Volume per atom and density for crystals of space group Imm2: calculated values

For 8 crystals of space group Imm2, the volume per atom and density were calculated with MACE-MPA-0, using MACE, and are collected in the following table. The mean atomic mass in the table was not calculated but follows from the formula of each crystal.

```json
[
  {"crystal": "Ni3Pt", "volume per atom (Å³)": 12.30, "density (g/cm³)": 12.524, "mean atomic mass (u)": 92.79},
  {"crystal": "Na2Bi2SeS3", "volume per atom (Å³)": 24.86, "density (g/cm³)": 5.336, "mean atomic mass (u)": 79.89},
  {"crystal": "In3Sb2P", "volume per atom (Å³)": 32.52, "density (g/cm³)": 5.267, "mean atomic mass (u)": 103.16},
  {"crystal": "Ga3SbAs2", "volume per atom (Å³)": 25.60, "density (g/cm³)": 5.197, "mean atomic mass (u)": 80.13},
  {"crystal": "Ba3In2S3O3", "volume per atom (Å³)": 24.21, "density (g/cm³)": 4.899, "mean atomic mass (u)": 71.44},
  {"crystal": "Mg3ZnCoO5", "volume per atom (Å³)": 9.90, "density (g/cm³)": 4.652, "mean atomic mass (u)": 27.72},
  {"crystal": "Ti4Al7Co", "volume per atom (Å³)": 15.26, "density (g/cm³)": 3.982, "mean atomic mass (u)": 36.61},
  {"crystal": "NaNO2", "volume per atom (Å³)": 14.04, "density (g/cm³)": 2.040, "mean atomic mass (u)": 17.25}
]
```

Where the density is higher, the mean atomic mass is mostly higher too. An exception is seen with Ni3Pt and In3Sb2P: Ni3Pt has the higher density (12.524 g/cm³ against 5.267 g/cm³), yet its mean atomic mass (92.79 u) is lower than that of In3Sb2P (103.16 u). That In3Sb2P is less dense than Ni3Pt, despite its heavier atoms, follows from the room they take up: 32.52 Å³ per atom, compared with 12.30 Å³. Density equals mean atomic mass divided by volume per atom, and the difference in volume is the larger effect here.